# Comparison of point defects in crystals that contain tin by maximum shift of a host atom, defect formation energy, outward shift of the neighbours and density of states near the Fermi level

Calculated values of maximum shift of a host atom, defect formation energy, outward shift of the neighbours and density of states near the Fermi level for 9 point defects in crystals that contain tin are collected in the table. All calculations used PBE+D3(BJ) and were run in the unnamed code.

```
crystal	crystal structure	defect	max. shift of a host atom (Å)	defect formation energy (eV)	mean outward shift of neighbours (Å)	DOS within 0.4 eV of the Fermi level (states/eV per atom)
ZrTi2SnTe8	P2/m	Te-on-Ti antisite, cell of 24 atoms	0.24	2.519	0.204	0.510
TaSnSe4	P2/m	Ta vacancy, cell of 23 atoms	0.71	3.693	0.170	0.377
Sn2TeSeS2	P3m1	Se vacancy (site 2 of 2), cell of 35 atoms	0.56	1.317	0.069	0.281
CuSn3O4	Pmm2	Sn vacancy (site 2 of 2), cell of 31 atoms	0.21	2.580	0.064	0.229
TiSnTe4	P2/m	Ti vacancy, cell of 23 atoms	0.56	3.060	0.039	0.635
Hf3Sn3Te4Se2S6	P3	S-on-Se antisite (next to 3 Hf), cell of 36 atoms	0.03	-0.498	-0.028	0.186
SnO	P4/nmm	O vacancy, −0.75% biaxial strain in the (001) plane, cell of 31 atoms	0.05	3.817	-0.048	0.059
HfNb2SnS8	P3m1	S vacancy (site 8 of 8), cell of 47 atoms	0.71	1.749	-0.057	0.345
PtSnSe3S	P3m1	Pt-on-Se antisite (site 3 of 3), cell of 24 atoms	0.23	0.927	-0.164	0.167
```

- The Ti vacancy in TiSnTe4 has the highest density of states near the Fermi level in the table, at 0.635 states/eV per atom, and the O vacancy in SnO the lowest, at 0.059 states/eV per atom.
- Crystals with a higher density of states near the Fermi level tend to have a larger maximum shift of a host atom as well.
- Compared with the S vacancy in HfNb2SnS8, the Te-on-Ti antisite in ZrTi2SnTe8 has a higher density of states near the Fermi level (0.510 states/eV per atom against 0.345 states/eV per atom) but a smaller maximum shift of a host atom (0.24 Å against 0.71 Å), contrary to the trend.
- A mean density of states near the Fermi level of 0.403 states/eV per atom is found for the 4 crystals that contain tellurium, compared with 0.235 states/eV per atom for all others.

The defects are neutral, and their energies refer to atoms exchanged with the pure elements.